Computed density of states near the Fermi level and surface energy of films with (110) faces that contain copper

The following density of states near the Fermi level and surface energy values were obtained from VASP 6.6.1 calculations with PBEsol. The set comprised 16 films with (110) faces that contain copper.

```
crystal        crystal structure    film  DOS within 0.2 eV of the Fermi level (states/eV per atom)  surface energy (J/m²)
LaInCu2(110)             Heusler   9.6 Å                                                       0.71                   1.10
FeCu(110)                 P4/mmm   3.5 Å                                                       1.08                   2.15
ScZrCu2(110)              P4/mmm   6.8 Å                                                       1.15                   1.58
Zr2CuPt(110)              P4/mmm   4.7 Å                                                       1.47                   1.76
Ti2CuAg(110)                P4mm   8.9 Å                                                       0.88                   1.90
CuIr(110)                 P4/mmm   3.8 Å                                                       2.64                   2.57
CuSn4(110)                  Ccce   5.5 Å                                                       0.42                   0.48
YCu(110)               CsCl type   4.8 Å                                                       1.15                   1.16
AlNiCuRh(110)               Pmm2   8.6 Å                                                       0.87                   1.62
In4Cu(110)                  Ccce  10.9 Å                                                       0.39                   0.65
Al2CuRu(110)                Cmme   8.6 Å                                                       0.51                   1.86
Ni3Cu2(110)               I4/mmm   7.0 Å                                                       1.38                   2.31
Ni2CuIr(110)                Pmmm   8.4 Å                                                       1.65                   2.23
Zr2Cu(110)                  C2/m  12.0 Å                                                       1.12                   1.87
LiInCuAu(110)              F-43m   6.6 Å                                                       0.31                   0.87
Al2Cu(110)                  Pmmm   8.7 Å                                                       0.41                   1.01
```

CuIr(110) came out with the highest density of states near the Fermi level, 2.64 states/eV per atom. At the other end, LiInCuAu(110) gave 0.31 states/eV per atom. In most cases, the crystals with the higher density of states near the Fermi level also showed the higher surface energy. Zr2CuPt(110) and FeCu(110) went against this trend. Zr2CuPt(110) had the higher density of states near the Fermi level of the two (1.47 states/eV per atom against 1.08 states/eV per atom), yet its surface energy was lower: 1.76 J/m² against 2.15 J/m².